Crystals of 5 elements and their formation energy and band gap

For 7 crystals of 5 elements, this entry gives formation energy and band gap as obtained from PBE calculations in Quantum ESPRESSO. Mean atomic masses in the table come directly from the formulas, not from the calculations. Usually, PBE gives band gaps smaller than those measured. As with all calculations of this kind, the results do not show whether each crystal can be made, and some exist only on paper.

```
crystal,formation energy (eV/atom),mean atomic mass (u),band gap (eV)
Cs2ScInBrCl5 (I4mm),-1.88,68,2.747
HfSiGeSnO8 (P2),-2.20,44,2.360
ScGe2Bi3Te4Se4 (Pmm2),-0.30,117,0.000
AlGa3SbAs2P (Pm),-0.31,67,0.000
Zn2Al2GaInO8 (C2/m),-2.07,36,2.358
Al4Ga2InAs6P (Cm),-0.41,60,0.926
KSrHfBiO6 (F-43m),-2.22,61,1.322
```

The 3 crystals that contain oxygen have a mean band gap of 2.013 eV. The others average 0.918 eV. Crystals with a larger band gap tend to have a lower formation energy. Against the trend, Cs2ScInBrCl5 combines a larger band gap than KSrHfBiO6 (2.747 eV versus 1.322 eV) with a higher formation energy (-1.88 eV/atom versus -2.22 eV/atom).